Calculated densities of states near the Fermi level for crystals that contain palladium

I ran LDA calculations in FLEUR for 10 crystals that contain palladium and collected their densities of states near the Fermi level in the table below. Before these calculations I had relaxed all crystal structures with PBEsol. The mean atomic mass in the table is not a calculated result. It follows from the formula.

\begin{tabular}{lrrr}
\hline
crystal & structure & mean atomic mass (u) & DOS within 0.2 eV of the Fermi level (states/eV per atom) \\
\hline
Pd2SiGe & Pmn2\_1 & 78.4 & 0.252 \\
LaPdSn & P-62m & 121.3 & 0.294 \\
NiPdSi2 & P2\_1 & 55.3 & 0.309 \\
InAu2Pd & P3m1 & 153.8 & 0.363 \\
InCuAgPd & P3m1 & 98.2 & 0.374 \\
CaPd & CsCl type & 73.2 & 0.384 \\
PdTe2 & CdI2 type & 120.5 & 0.479 \\
LuPd2Si2 & I4/mmm & 88.8 & 0.498 \\
ZrAlPd2 & Heusler & 82.8 & 0.684 \\
CuPd & CsCl type & 85.0 & 0.711 \\
\hline
\end{tabular}

I see no clear relation between density of states near the Fermi level and mean atomic mass in this table. CuPd has the highest density of states near the Fermi level in the table, 0.711 states/eV per atom, and Pd2SiGe has the lowest density of states near the Fermi level, 0.252 states/eV per atom.